## The Fermi velocity and lattice parameter a of crystals with the rock-salt structure from calculation

For 9 crystals with the rock-salt structure, the Fermi velocity and lattice parameter a listed in the table are results of calculations carried out with the unnamed code at the rVV10 level.

\begin{tabular}{lrr}
\hline
crystal & mean Fermi velocity (×10⁵ m/s) & a (Å) \\
\hline
ThC & 3.925 & 5.3929 \\
ThN & 6.893 & 5.2165 \\
ScC & 5.557 & 4.7008 \\
SiC & 5.200 & 4.0759 \\
NbN & 8.048 & 4.4604 \\
ZrN & 9.806 & 4.6282 \\
ZnS & 3.436 & 5.1462 \\
CdTe & 5.302 & 6.1613 \\
ThS & 5.756 & 5.7723 \\
\hline
\end{tabular}

Within this table, the Fermi velocity and the lattice parameter a show no clear relation to each other. The largest lattice parameter a in the set belongs to CdTe (6.1613 Å), and the smallest to SiC (4.0759 Å). SiC and CdTe have nearly the same Fermi velocity, 5.200 ×10⁵ m/s and 5.302 ×10⁵ m/s, but clearly different lattice parameters a, 4.0759 Å and 6.1613 Å. Averaged over the 3 crystals that contain thorium, the lattice parameter a is 5.4606 Å, while the other crystals average 4.8621 Å.